Crystals of space group Cmm2 that contain carbon: formation energy, lattice parameter a, density and density of states near the Fermi level

For 15 crystals of space group Cmm2 that contain carbon I computed the formation energy, lattice parameter a, density and density of states near the Fermi level using r2SCAN as implemented in VASP. The values are collected below.

| crystal | formation energy (eV/atom) | a (Å) | density (g/cm³) | DOS within 0.2 eV of the Fermi level (states/eV per atom) |
|---|---|---|---|---|
| Ta3Ge2PbC2 | 0.4349 | 6.401 | 9.569 | 0.577 |
| Hf3Ge2PbC2 | 0.0878 | 6.790 | 8.695 | 0.538 |
| Mo3Ge2PbC2 | 0.6657 | 5.971 | 7.411 | 0.632 |
| Zr3TaGe2C2 | -0.1775 | 7.132 | 6.388 | 0.449 |
| Zr3HfGe2C2 | -0.2338 | 7.040 | 6.147 | 0.758 |
| Zr3Ge2PbC2 | 0.0417 | 6.896 | 6.065 | 0.513 |
| TaSi3Ge2C2 | 0.2992 | 6.206 | 5.798 | 0.336 |
| Si3Ge2PbC2 | 0.4540 | 6.345 | 5.673 | 0.259 |
| HfSi3Ge2C2 | 0.1477 | 6.196 | 5.594 | 0.225 |
| Zr3NbGe2C2 | -0.1803 | 7.116 | 5.490 | 0.482 |
| Si3Ge2SnC2 | 0.3831 | 6.337 | 4.748 | 0.196 |
| NbSi3Ge2C2 | 0.2657 | 6.217 | 4.618 | 0.388 |
| ZrSi3Ge2C2 | 0.1282 | 6.173 | 4.417 | 0.192 |
| Si5GeC2 | 0.2973 | 6.883 | 3.260 | 0.065 |
| Si5C3 | 0.4901 | 5.757 | 2.982 | 0.333 |

Of all entries, Zr3TaGe2C2 comes out with the largest lattice parameter a (7.132 Å), while Si5C3 has the smallest (5.757 Å). On the whole, the lattice parameter a is smaller where the formation energy is higher. An exception I find is Ta3Ge2PbC2, whose formation energy (0.4349 eV/atom) is higher than that of ZrSi3Ge2C2 (0.1282 eV/atom) while its lattice parameter a (6.401 Å) is larger than that of ZrSi3Ge2C2 (6.173 Å). The 5 crystals that contain zirconium have a mean lattice parameter a of 6.871 Å, the others one of 6.310 Å.